Results for crystals that contain oxygen: effective hole mass and band gap

Calculations with rSCAN in VASP yield the effective hole mass and band gap of the 10 crystals that contain oxygen in the table. The calculations start from structures relaxed earlier with PBE. The column of mean atomic mass is derived from the formula rather than calculated.

```
crystal            hole mass (mₑ)  band gap (eV)  mean atomic mass (u)
MnO2 (P4_2nm)                 1.8          0.853                  29.0
ZrHfO4 (Pc)                   1.9          4.466                  55.6
LaTi2TaO8 (I-4m2)             1.3          2.907                  45.3
BaSrTiSnO6 (Pmmm)             1.1          2.838                  48.8
In2Ge2O7 (C2/m)               1.4          2.336                  44.3
VAl3O6 (R3)                   5.5          0.853                  22.8
Al2GaInO6 (Cm)                3.5          3.165                  33.5
TiO2 (P4_2nm)                 2.9          2.175                  26.6
GdScO3 (P3m1)                 1.0          3.843                  50.0
ZrTi3O8 (P-4m2)               2.2          2.408                  30.2
```

No crystal in the table exceeds the effective hole mass of VAl3O6 (5.5 mₑ), and none falls below that of GdScO3 (1.0 mₑ). Crystals with a higher mean atomic mass tend to have a smaller effective hole mass. The tendency does not hold for ZrHfO4 and LaTi2TaO8: the mean atomic mass of ZrHfO4 is higher (55.6 u against 45.3 u), but its effective hole mass, 1.9 mₑ, is larger than that of LaTi2TaO8, 1.3 mₑ.

Calculations of this kind do not show whether all of these crystals can be made, and some exist only on paper.